## Films with (110) faces: band gap, electron affinity and ionisation energy

For 9 films with (110) faces, the table gives the band gap, electron affinity and ionisation energy, as calculated with HSE06@PBE in GPAW 26.7.0. The crystal structures were relaxed beforehand with PBE.

| crystal | crystal structure | film | band gap (eV) | electron affinity (eV) | ionisation energy (eV) |
|---|---|---|---|---|---|
| BaTe(110) | rock salt | 7.5 Å | 1.6 | 2.42 | 4.07 |
| Si(110) | diamond | 11.6 Å, H-capped | 1.6 | 3.42 | 5.04 |
| LiInTe2(110) | I-42d | 11.5 Å | 2.4 | 3.73 | 6.09 |
| InAgS2(110) | I-42d | 8.4 Å | 2.1 | 4.51 | 6.64 |
| SiS2(110) | I-42d | 6.0 Å | 3.3 | 4.15 | 7.50 |
| Ga2O3(110) | C2/m | 9.0 Å | 3.4 | 4.76 | 8.20 |
| ZnCl2(110) | I-42d | 10.3 Å | 5.1 | 3.71 | 8.82 |
| SiO2(110) | rutile | 6.0 Å | 6.0 | 3.46 | 9.50 |
| CsRbGeF6(110) | F-43m | 12.7 Å | 8.1 | 1.86 | 9.95 |

The band gap does not follow the electron affinity in any clear way.